The table below gives the formation energy, lattice parameter b, lattice parameter a and density of 14 crystals of space group P2/m that contain nitrogen, all calculated with PET-MAD-S 1.6 in UPET 0.3.1.

| crystal | formation energy (eV/atom) | b (Å) | a (Å) | density (g/cm³) |
|---|---|---|---|---|
| Ta2W2CN | -0.459 | 3.04 | 4.8266 | 16.190 |
| TaMo3N4 | -0.675 | 2.87 | 4.9475 | 10.672 |
| ZrWMo2N4 | -0.736 | 2.93 | 4.9943 | 10.266 |
| VMo3N4 | -0.690 | 2.83 | 4.9099 | 8.440 |
| TiMo3N4 | -0.836 | 2.87 | 4.9340 | 8.168 |
| ZrHfTi2N4 | -1.937 | 3.12 | 5.3906 | 8.153 |
| Ga5InN6 | -0.117 | 3.03 | 5.2771 | 7.625 |
| ZrHfTi6N8 | -1.954 | 3.06 | 5.3044 | 6.853 |
| Sc3Ga2InN6 | -1.115 | 3.15 | 5.4029 | 5.991 |
| Y6ScInN8 | -1.762 | 3.42 | 5.9299 | 5.956 |
| Y6ScGaN8 | -1.741 | 3.38 | 5.9050 | 5.775 |
| ScGaN2 | -1.184 | 3.09 | 5.3308 | 5.698 |
| ScAl2InN4 | -1.182 | 3.05 | 5.2415 | 5.579 |
| Y6ScAlN8 | -1.847 | 3.36 | 5.8634 | 5.506 |

At one end of the range stands Y6ScInN8, with a lattice parameter a of 5.9299 Å. At the other stands Ta2W2CN, with 4.8266 Å. As a rule, though not without exceptions, the crystals whose lattice parameter a is larger also have the larger lattice parameter b. Compared with Ta2W2CN, TaMo3N4 has the larger lattice parameter a (4.9475 Å against 4.8266 Å) and yet the smaller lattice parameter b (2.87 Å against 3.04 Å).